For 15 crystals of space group P2/m, density and volume per atom were calculated with VASP 6.6.1 at the r2SCAN level, and the results are collected below. The column of mean atomic masses follows from each formula and needs no calculation. From calculations of this kind alone, it cannot be said whether every one of these crystals can be made. Some exist only on paper.

| crystal | density (g/cm³) | volume per atom (Å³) | mean atomic mass (u) |
|---|---|---|---|
| ZrHfO | 10.128 | 15.614 | 95.2 |
| SiGeSn2 | 4.995 | 28.103 | 84.5 |
| Y2Sc2AlInAs6 | 5.365 | 22.159 | 71.6 |
| Y6ScAlN8 | 5.520 | 13.490 | 44.8 |
| Y4S3O3 | 4.438 | 18.701 | 50.0 |
| TiTa2W3 | 16.017 | 16.610 | 160.2 |
| Hg6Te5Se | 9.067 | 29.310 | 160.0 |
| Zr2SiGeO8 | 5.301 | 10.733 | 34.3 |
| Y6ScInN8 | 5.964 | 14.013 | 50.3 |
| TiRu2WO8 | 7.232 | 10.750 | 46.8 |
| HfTa2N3 | 14.746 | 10.931 | 97.1 |
| Sn3Pb5Se8 | 7.319 | 28.698 | 126.5 |
| HfPdTe2S2 | 6.915 | 24.182 | 100.7 |
| Y6ScGaN8 | 5.781 | 13.647 | 47.5 |
| FeNiPdPt | 12.772 | 13.523 | 104.0 |

Looking across the table, density and mean atomic mass tend to rise together, although the trend is not strict. The trend does not hold for TiRu2WO8 and SiGeSn2. Although TiRu2WO8 has the higher density (7.232 g/cm³ against 4.995 g/cm³), its mean atomic mass is lower: 46.8 u against 84.5 u. For SiGeSn2 the atoms are heavier than for TiRu2WO8, yet the density is lower. The reason is the larger volume per atom of SiGeSn2, 28.103 Å³ against 10.750 Å³, as density equals mean atomic mass over volume per atom. For Y6ScAlN8 5.520 g/cm³, Y6ScGaN8 5.781 g/cm³, Y6ScInN8 5.964 g/cm³, the density increases steadily as one element moves down its group. Among these crystals, TiTa2W3 has the highest density (16.017 g/cm³) and Y4S3O3 the lowest (4.438 g/cm³).